**Results for crystals of four elements: mean nearest-neighbour distance, minimum direct gap and formation energy**

This table collects calculated mean nearest-neighbour distance, minimum direct gap and formation energy for 18 crystals of four elements. The calculations used r2SCAN and were carried out in VASP. The column for mean atomic mass is derived from the formula of each crystal and involves no calculation.

| crystal | structure | mean nearest-neighbour distance (Å) | minimum direct gap (eV) | formation energy (eV/atom) | mean atomic mass (u) |
|---|---|---|---|---|---|
| KHf2BiO6 | Amm2 | 2.129 | 4.427 | -2.977 | 70.11 |
| TaAl2PO8 | P2 | 1.774 | 4.109 | -2.861 | 32.82 |
| Li8ZrSnO8 | Amm2 | 1.939 | 3.922 | -2.361 | 21.86 |
| ZrHfSn2O8 | Pm | 2.037 | 3.625 | -2.777 | 52.93 |
| Ba3SrSn2O8 | Amm2 | 2.216 | 3.442 | -2.649 | 61.79 |
| HfSiSn2O8 | Immm | 1.907 | 2.856 | -2.540 | 47.67 |
| BaCaTi2O6 | Amm2 | 2.039 | 2.793 | -3.440 | 36.91 |
| Sc2CuAgO4 | P-6m2 | 1.994 | 2.576 | -2.576 | 40.67 |
| LuScB2S6 | R-3 | 1.981 | 2.379 | -1.313 | 43.39 |
| CaMgHN | I-4m2 | 2.248 | 2.261 | -0.735 | 19.85 |
| Sc2Al3GaN6 | Amm2 | 2.019 | 2.226 | -1.401 | 27.05 |
| Al2GaInP4 | Cm | 2.380 | 2.106 | -0.580 | 45.30 |
| Sc2GaInS6 | R3 | 2.486 | 2.036 | -1.401 | 46.68 |
| Y3AlInN5 | R3m | 2.329 | 1.862 | -1.366 | 47.86 |
| Zn3Cd2Se2S3 | R3m | 2.390 | 1.745 | -0.843 | 67.51 |
| AlAgSnTe4 | I-4 | 2.685 | 1.188 | -0.332 | 109.14 |
| Y6ScInN8 | C2/m | 2.388 | 1.113 | -1.769 | 50.33 |
| Al3InPN3 | Pm | 1.968 | 0.222 | -0.930 | 33.60 |

KHf2BiO6 shows the largest minimum direct gap in the table (4.427 eV). The smallest minimum direct gap belongs to Al3InPN3 (0.222 eV). Crystals with a higher formation energy tend to have a smaller minimum direct gap, though not without exception. Compare CaMgHN and Y6ScInN8: the formation energy is -0.735 eV/atom for CaMgHN and -1.769 eV/atom for Y6ScInN8, so CaMgHN has the higher formation energy. Its minimum direct gap is nevertheless larger, at 2.261 eV against 1.113 eV.